The table lists the formation energies of 9 crystals of three elements, calculated with PBE in Quantum ESPRESSO. Unlike the calculated properties, the mean atomic mass requires nothing beyond the formula.

| crystal | structure | formation energy (eV/atom) | mean atomic mass (u) |
|---|---|---|---|
| Al2GaN3 | Cm | −1.073 | 27.62 |
| Nb2VN3 | P-3m1 | −0.968 | 46.46 |
| Ga5InP6 | Cm | −0.376 | 54.11 |
| In7Ag4Sb | R3m | −0.023 | 113.08 |
| CaSnO3 | I4/mcm | −2.117 | 41.36 |
| AgInTe2 | P-42_1m | −0.132 | 119.47 |
| Ta3VC4 | C2/m | −0.597 | 80.23 |
| K3I2Br | P-3m1 | −1.675 | 75.17 |
| InCuSe2 | Amm2 | −0.379 | 84.08 |

There is a general tendency for the mean atomic mass to be higher where the formation energy is higher. Compare Nb2VN3 (formation energy −0.968 eV/atom, mean atomic mass 46.46 u) with K3I2Br (formation energy −1.675 eV/atom, mean atomic mass 75.17 u). The formation energy is higher for Nb2VN3, but the mean atomic mass is lower, contrary to the tendency. The formation energy is highest for In7Ag4Sb (−0.023 eV/atom) and lowest for CaSnO3 (−2.117 eV/atom).